Calculated volume per atom and density of crystals that contain erbium

The table below lists the volume per atom and density of 15 crystals that contain erbium, calculated with PBE in VASP 6.6.1. The mean atomic mass is not a result of the calculations but follows directly from the formula.

| crystal | structure | mean atomic mass (u) | volume per atom (Å³) | density (g/cm³) |
|---|---|---|---|---|
| ErGaP2 | P-4m2 | 74.7 | 25.6 | 4.840 |
| ErBe | Pmma | 88.1 | 19.1 | 7.662 |
| ErBe | WC type | 88.1 | 22.0 | 6.640 |
| SrErAs3 | P6/mmm | 95.9 | 37.1 | 4.296 |
| SrErAs3 | cubic perovskite | 95.9 | 30.9 | 5.147 |
| ErS | rock salt | 99.7 | 21.6 | 7.647 |
| ErCl | P4/mmm | 101.4 | 22.6 | 7.437 |
| ErSc2Sb3 | P-6m2 | 103.7 | 33.4 | 5.158 |
| ErSc2Sb3 | P3m1 | 103.7 | 37.7 | 4.573 |
| Er3RuC | P4/mmm | 123.0 | 25.2 | 8.116 |
| Er3H | ReO3 type | 125.7 | 30.2 | 6.907 |
| Cs4ErTe | R-3m | 137.8 | 71.9 | 3.182 |
| Ba4Er | I-43m | 143.3 | 64.1 | 3.713 |
| Ba4Er | Pm-3m | 143.3 | 63.2 | 3.765 |
| Er5Br | P6/mmm | 152.7 | 31.0 | 8.185 |

The volume per atom ranges from 19.1 Å³ for ErBe (Pmma) to 71.9 Å³ for Cs4ErTe. In general, the density tends to be lower where the volume per atom is larger, though not in every case. Er5Br goes against this trend. Its volume per atom is larger than that of ErBe (WC type), 31.0 Å³ against 22.0 Å³. Yet its density is higher, 8.185 g/cm³ against 6.640 g/cm³. The higher density of Er5Br compared with ErBe (WC type) comes from its mean atomic mass, 152.7 u against 88.1 u. This outweighs the larger volume per atom of Er5Br, since density is simply mean atomic mass over volume per atom. With volumes per atom of 30.9 Å³ and 31.0 Å³, SrErAs3 (cubic perovskite) and Er5Br are almost alike in this respect, yet their densities of 5.147 g/cm³ and 8.185 g/cm³ are clearly apart.